# Crystals of two elements: Fermi velocity and density of states near the Fermi level

The table lists the Fermi velocity and density of states near the Fermi level of 10 crystals of two elements, calculated with LDA in GPAW 26.7.0. All crystal structures used here come from an earlier relaxation with PBEsol. The mean atomic mass is not a calculated result but follows from the formula.

```
crystal   structure  mean Fermi velocity (×10⁵ m/s)  DOS within 0.2 eV of the Fermi level (states/eV per atom)  mean atomic mass (u)
TiNi      CsCl type                             3.5                                                        1.4                 53.28
AlNi3    Cu3Au type                             2.1                                                        1.1                 50.77
CuIr        WC type                             3.1                                                        1.1                127.88
Co2Ni     CdI2 type                             3.3                                                        1.0                 58.85
Cr2Al        I4/mmm                             2.7                                                        0.9                 43.66
CoSi       P6_3/mmc                             3.5                                                        0.8                 43.51
ZrAl           Cmcm                             3.6                                                        0.8                 59.10
W2Mo         I4/mmm                             7.2                                                        0.5                154.54
Si2Sn        P6/mmm                            11.8                                                        0.5                 58.29
Be3Al         P-6m2                             9.0                                                        0.3                 13.50
```

- On the whole, entries whose density of states near the Fermi level is higher show a lower Fermi velocity.
- Despite a density of states near the Fermi level of 1.4 states/eV per atom, higher than the 0.9 states/eV per atom of Cr2Al, TiNi has a Fermi velocity of 3.5 ×10⁵ m/s, which is higher than the 2.7 ×10⁵ m/s of Cr2Al.
- For the 3 crystals that contain nickel, the mean Fermi velocity is 3.0 ×10⁵ m/s, compared with 5.8 ×10⁵ m/s for all other entries.